# Density of states near the Fermi level and substitution energy of point defects in crystals that contain selenium

For 9 point defects in crystals that contain selenium, density of states near the Fermi level and substitution energy were calculated with r2SCAN using GPAW 26.7.0. The results are tabulated below.

| crystal | crystal structure | defect | DOS within 0.4 eV of the Fermi level (states/eV per atom) | substitution energy (eV) |
|---|---|---|---|---|
| Hf3Te2Se2S2 | – | P-doped, sheet, cell of 27 atoms | 0.099 | 0.8 |
| TaSn3Se8 | – | Sb-doped, sheet, cell of 24 atoms | 0.163 | 0.2 |
| CdSnSe2 | P4/mmm | Sb-doped, cell of 32 atoms | 0.169 | 1.5 |
| Cd3TeSe2 | P-3m1 | Bi-doped, cell of 24 atoms | 0.205 | 1.2 |
| Zr2As3Se | P4mm | Br-doped, cell of 24 atoms | 0.247 | 0.9 |
| TaSe2 | – | Nb-doped, sheet, cell of 36 atoms | 0.420 | -0.4 |
| Bi2SbSe3 | P-3m1 | Pb-doped, cell of 24 atoms | 0.509 | -1.1 |
| LaY3Se4 | Pm-3m | Lu-doped, cell of 32 atoms | 0.519 | 0.4 |
| PdSe2 | Pa-3 | Au-doped, cell of 24 atoms | 0.543 | 1.0 |

Of the crystals listed, Sb-doped CdSnSe2 has the highest substitution energy (1.5 eV) and Pb-doped Bi2SbSe3 the lowest substitution energy (-1.1 eV). In this set, the density of states near the Fermi level does not follow the substitution energy in any clear way.